# Density, effective hole mass and effective electron mass across crystals that contain aluminium

The table lists density, effective hole mass and effective electron mass for 10 crystals that contain aluminium, all computed with PBE in CP2K 2026.2.

| crystal | structure | density (g/cm³) | hole mass (mₑ) | electron mass (mₑ) |
|---|---|---|---|---|
| Al2InSb3 | P3m1 | 4.570 | 0.09 | 0.04 |
| AlGa4InAs3P3 | P1 | 4.386 | 0.11 | 0.06 |
| ScAlGa2Se6 | R3 | 4.984 | 0.92 | 0.07 |
| Al3In3SbAs2P3 | Cm | 4.190 | 0.18 | 0.08 |
| YAlIn2N4 | P3m1 | 5.409 | 0.33 | 0.13 |
| LuAlGaN3 | Imm2 | 8.022 | 0.41 | 0.19 |
| Zn3AlInO6 | R3m | 5.455 | 1.04 | 0.22 |
| Sc2AlGaN4 | Pm | 3.938 | 1.70 | 0.34 |
| LuAlO3 | R32 | 7.351 | 1.64 | 0.39 |
| AlB3P2N2 | R3m | 3.063 | 0.41 | 0.41 |

LuAlGaN3 tops the table in density with 8.022 g/cm³, while AlB3P2N2 sits at the bottom with 3.063 g/cm³. Sorting by the effective hole mass does not sort the density in any clear way. Split the table: the 3 crystals that contain phosphorus average 3.880 g/cm³ in density, the others 5.676 g/cm³.